Listed here are 8 films that contain strontium with their band gap and surface energy. All values were calculated with PBEsol in FLEUR MaX-R8.1.

| crystal | crystal structure | film | band gap (eV) | surface energy (J/m²) |
|---|---|---|---|---|
| SrBi3(111) | Cu3Au type | 14.4 Å | 0.00 | 0.47 |
| SrCaF4(11-20) | R-3m | 4.0 Å | 6.08 | 0.49 |
| SrSi2(11-20) | CdI2 type | 9.9 Å | 0.00 | 0.74 |
| SrCd2As2(0001) | P-3m1 | 7.3 Å | 0.26 | 0.52 |
| SrCaPBr(110) | P4/mmm | 9.2 Å | 0.53 | 0.34 |
| SrF2(111) | fluorite | 16.6 Å | 6.56 | 0.38 |
| Sr3P2(10-10) | P-3m1 | 17.6 Å | 0.00 | 1.09 |
| Sr2CdPt2(100) | Immm | 6.8 Å | 0.00 | 0.88 |

Of all entries, Sr3P2(10-10) has the highest surface energy (1.09 J/m²) and SrCaPBr(110) the lowest (0.34 J/m²). Crystals with a larger band gap mostly have a lower surface energy. This does not hold for SrCd2As2(0001) and SrBi3(111). The band gap of SrCd2As2(0001) is larger (0.26 eV against 0.00 eV), while its surface energy is higher (0.52 J/m² against 0.47 J/m²).